The table below lists the maximum shift of a host atom and outward shift of the neighbours of 16 silicon vacancies, as I calculated them with SevenNet-0 in SevenNet.

| crystal | crystal structure | defect | max. shift of a host atom (Å) | mean outward shift of neighbours (Å) |
|---|---|---|---|---|
| SiGePbC | R3m | Si vacancy, cell of 27 atoms | 2.361 | -2.4 |
| SiSn3 | P-4m2 | Si vacancy, cell of 31 atoms | 0.419 | -0.4 |
| CrSi2 | P6_422 | Si vacancy, cell of 26 atoms | 0.230 | -0.1 |
| FeSi | P2_13 | Si vacancy, cell of 31 atoms | 0.127 | 0.0 |
| Ti2NbSi2 | P4/mbm | Si vacancy, cell of 29 atoms | 0.059 | 0.0 |
| RuSi | P2_13 | Si vacancy, cell of 31 atoms | 0.093 | 0.0 |
| W2MoSi5Ge | Cm | Si vacancy (next to 1 Ge, 1 Mo, 4 Si and 4 W), cell of 26 atoms | 0.158 | 0.0 |
| PdPt3Si4 | Pm | Si vacancy (site 1 of 4), cell of 31 atoms | 0.151 | 0.0 |
| SiGeN2O | Cm | Si vacancy, cell of 29 atoms | 0.299 | 0.1 |
| Si3Ge3N8 | R-3m | Si vacancy (6-fold site), cell of 27 atoms | 0.112 | 0.1 |
| SiO2 | P4_2/mnm | Si vacancy, +1.5% biaxial strain in the (001) plane, cell of 23 atoms | 0.171 | 0.1 |
| SiGeO4 | Cmmm | Si vacancy, cell of 23 atoms | 0.200 | 0.1 |
| Si5GeN8 | I-4 | Si vacancy (site 1 of 2), cell of 27 atoms | 0.210 | 0.1 |
| Si5GeC6 | P3m1 | Si vacancy (site 3 of 5), cell of 47 atoms | 0.169 | 0.1 |
| SrSi2 | R-3m | Si vacancy, cell of 35 atoms | 0.154 | 0.1 |
| HfSi3O8 | P2 | Si vacancy (site 1 of 3), cell of 23 atoms | 0.350 | 0.2 |

The maximum shift of a host atom ranges from 0.059 Å for the Si vacancy in Ti2NbSi2 to 2.361 Å for the Si vacancy in SiGePbC. I see no clear relation between the outward shift of the neighbours and the maximum shift of a host atom in this table.